# Mean nearest-neighbour distance and density of crystals that contain gold

Calculated values of the mean nearest-neighbour distance and density for 14 crystals that contain gold are collected in the table. The calculations used EAM in LAMMPS. Mean atomic masses come straight from the formula, not from the calculations.

| crystal | mean nearest-neighbour distance (Å) | density (g/cm³) | mean atomic mass (u) |
|---|---|---|---|
| Ni7Au (P4/mmm) | 2.507 | 10.9 | 75.98 |
| CoAu (P4/mmm) | 2.681 | 15.1 | 127.95 |
| AgAuPd2 (Heusler) | 2.750 | 13.4 | 129.42 |
| Au3Pt3Mo2 (P4mm) | 2.791 | 17.3 | 171.01 |
| AuPt3 (C2/c) | 2.794 | 20.1 | 195.55 |
| Au2Pt (Cmcm) | 2.804 | 20.1 | 196.34 |
| CuAu3 (Cmmm) | 2.810 | 17.2 | 163.61 |
| Au2Pd (I4/mmm) | 2.823 | 17.1 | 166.79 |
| Au2Pd (Cmcm) | 2.831 | 17.1 | 166.79 |
| Ag2Au (C2/c) | 2.840 | 13.6 | 137.57 |
| Au4Pd (C2/m) | 2.842 | 18.0 | 178.86 |
| Al12Ag3Au (Im-3m) | 2.861 | 5.2 | 52.77 |
| TaAu (CsCl type) | 2.882 | 17.0 | 188.96 |
| Ti6AgAu (Fm-3m) | 2.943 | 6.8 | 74.01 |

Ti6AgAu has the largest mean nearest-neighbour distance in the table, 2.943 Å, and Ni7Au the smallest, 2.507 Å. The density and the mean nearest-neighbour distance show no clear relation in this table.